### Change in volume per atom and density of states near the Fermi level for a set of point defects in crystals that contain zirconium

The change in volume per atom and density of states near the Fermi level in the following table are calculated values. They were obtained with PBEsol in VASP for 19 point defects in crystals that contain zirconium.

<table>
<tr><th>crystal</th><th>crystal structure</th><th>defect</th><th>change in volume (%)</th><th>DOS within 0.4 eV of the Fermi level (states/eV per atom)</th></tr>
<tr><td>Zr3MoC4</td><td>C2/m</td><td>8.33% Sc</td><td>−0.398</td><td>0.32</td></tr>
<tr><td>ZrTiSi4</td><td>F222</td><td>4.17% As</td><td>0.295</td><td>0.33</td></tr>
<tr><td>ZrNi2</td><td>cubic Laves</td><td>25% Ti</td><td>−2.599</td><td>1.09</td></tr>
<tr><td>ZrNiP2</td><td>P4/nmm</td><td>S-doped, cell of 32 atoms</td><td>0.250</td><td>0.49</td></tr>
<tr><td>Zr3HfCN3</td><td>I4mm</td><td>8.33% O</td><td>0.078</td><td>0.27</td></tr>
<tr><td>Zr2Rh</td><td>I4/mcm</td><td>Au-doped, cell of 24 atoms</td><td>0.778</td><td>1.22</td></tr>
<tr><td>Zr5HfN6</td><td>C2/m</td><td>16.7% C</td><td>1.406</td><td>0.29</td></tr>
<tr><td>ZrN</td><td>NiAs type</td><td>25% P</td><td>12.011</td><td>0.24</td></tr>
<tr><td>ZrTi2</td><td>P6/mmm</td><td>16.7% Y</td><td>1.664</td><td>1.12</td></tr>
<tr><td>Zr3Hf2Al</td><td>R32</td><td>Sc-doped, cell of 24 atoms</td><td>0.238</td><td>0.96</td></tr>
<tr><td>Zr2HfN3</td><td>C2/m</td><td>16.7% O</td><td>0.219</td><td>0.33</td></tr>
<tr><td>ZrHf3N4</td><td>Pm-3m</td><td>C-doped, cell of 32 atoms</td><td>0.498</td><td>0.29</td></tr>
<tr><td>Zr3HfN4</td><td>Cmmm</td><td>6.25% P</td><td>3.211</td><td>0.32</td></tr>
<tr><td>ZrWC2</td><td>R-3m</td><td>V-doped, cell of 28 atoms</td><td>−1.735</td><td>0.36</td></tr>
<tr><td>ZrNiSiGe</td><td>Pm</td><td>12.5% Sb</td><td>2.143</td><td>0.53</td></tr>
<tr><td>ZrHf2TiSi4</td><td>Pm</td><td>25% Y, +4.5% biaxial strain in the (001) plane</td><td>1.990</td><td>0.37</td></tr>
<tr><td>ZrHfTi2Si8</td><td>Pm</td><td>Ta-doped, cell of 24 atoms</td><td>0.356</td><td>0.33</td></tr>
<tr><td>Zr3CN2</td><td>I4/mmm</td><td>B-doped, cell of 30 atoms</td><td>1.268</td><td>0.25</td></tr>
<tr><td>ZrTiCN</td><td>R3m</td><td>12.5% B</td><td>1.016</td><td>0.28</td></tr>
</table>

The largest change in volume per atom in the table belongs to ZrN with 25% P and the smallest change in volume per atom to ZrNi2 with 25% Ti. If you sort the crystals by change in volume per atom, the density of states near the Fermi level column shows no clear pattern.